Given: the change in volume per atom, substitution energy and distance to the site's neighbours of 9 point defects in crystals that contain gallium, as calculated with SevenNet-0+D3(BJ) in SevenNet.

| crystal | crystal structure | defect | change in volume (%) | substitution energy (eV) | mean distance to neighbours (Å) |
|---|---|---|---|---|---|
| Ga2TeSe | P-6m2 | Br-doped, cell of 32 atoms | -0.74 | -0.9 | 2.648 |
| Ga2SeS | P3m1 | Br-doped, cell of 32 atoms | -0.01 | -0.4 | 2.593 |
| Ga2SbAs | P3m1 | Ge-doped, cell of 36 atoms | -1.32 | 0.2 | 2.452 |
| GaInP2 | Cm | Ru-doped, cell of 32 atoms | -0.78 | 0.4 | 2.258 |
| Ga4As3P | R3m | Sn-doped, −0.5% biaxial strain in the (0001) plane, cell of 32 atoms | 0.68 | 0.7 | 2.567 |
| GaSe | R3m | Hg-doped, cell of 28 atoms | 1.11 | 1.1 | 2.654 |
| GaAs | zinc blende | Sb-doped, cell of 32 atoms | 1.50 | 1.3 | 2.674 |
| Ga3Se2S | P3m1 | Bi-doped, cell of 36 atoms | 2.54 | 1.8 | 2.684 |
| Al5GaN6 | P31m | C-doped, cell of 36 atoms | 0.76 | 3.8 | 1.932 |

As a tendency, the change in volume per atom is larger where the substitution energy is higher. Ge-doped Ga2SbAs and Br-doped Ga2TeSe go against it. Although the substitution energy of Ge-doped Ga2SbAs (0.2 eV) is higher than that of Br-doped Ga2TeSe (-0.9 eV), its change in volume per atom (-1.32 %) is smaller than the -0.74 % of Br-doped Ga2TeSe. Likewise, Ru-doped GaInP2 has a higher substitution energy than Br-doped Ga2SeS, 0.4 eV compared with -0.4 eV, and still its change in volume per atom is smaller, -0.78 % compared with -0.01 %. Defect energies here are for neutral defects, with atoms exchanged with the pure elements.